For 15 films with (11-20) faces, the table gives the electron affinity, ionisation energy and minimum direct gap as PBEsol calculations in the unnamed code yield them.

| crystal | crystal structure | film | electron affinity (eV) | ionisation energy (eV) | minimum direct gap (eV) |
|---|---|---|---|---|---|
| Li2BrCl(11-20) | P3m1 | 8.0 Å | 1.9 | 7.2 | 5.3 |
| CdHClO(11-20) | P6_3mc | 9.1 Å | 4.1 | 7.0 | 2.9 |
| In2O3(11-20) | R-3c | 11.0 Å | 6.1 | 6.7 | 0.6 |
| Ca6Zn4S5F10(11-20) | – | 10 Å, Zn at the surface | 4.0 | 6.5 | 2.6 |
| In2S3(11-20) | R-3c | 9.9 Å | 5.6 | 6.2 | 0.6 |
| GaAgBrN(11-20) | R3m | 6.7 Å | 4.9 | 5.8 | 1.0 |
| Si(11-20) | P6_3/mmc | 3.8 Å, H-capped | 2.6 | 5.6 | 3.1 |
| La2MgHfO6(11-20) | R-3 | 5.7 Å | 1.9 | 5.6 | 3.8 |
| Cd2TeSe(11-20) | P3m1 | 13.3 Å | 4.3 | 5.4 | 1.1 |
| AlAuTe2(11-20) | P3m1 | 6.6 Å | 4.7 | 5.2 | 0.5 |
| GaAlAs2(11-20) | R3m | 14.0 Å | 4.4 | 5.1 | 1.1 |
| SiGeSn2(11-20) | R3m | 4.2 Å, H-capped | 3.3 | 5.0 | 1.8 |
| Si3Ge(11-20) | R3m | 9.7 Å, H-capped | 3.6 | 4.6 | 0.9 |
| RbGaSbH(11-20) | P3m1 | 10.9 Å | 2.7 | 4.1 | 1.7 |
| Sr2Au2AsP(11-20) | P-6m2 | 8.8 Å | 3.3 | 3.7 | 0.4 |

A larger minimum direct gap usually goes with a smaller electron affinity, although the trend is not strict. One exception involves GaAlAs2(11-20) and Sr2Au2AsP(11-20). Although GaAlAs2(11-20) has the larger minimum direct gap, with 1.1 eV against 0.4 eV, its electron affinity of 4.4 eV is larger than that of Sr2Au2AsP(11-20), 3.3 eV. Sr2Au2AsP(11-20) has the smallest minimum direct gap of the set and Li2BrCl(11-20) the largest, with 0.4 eV and 5.3 eV.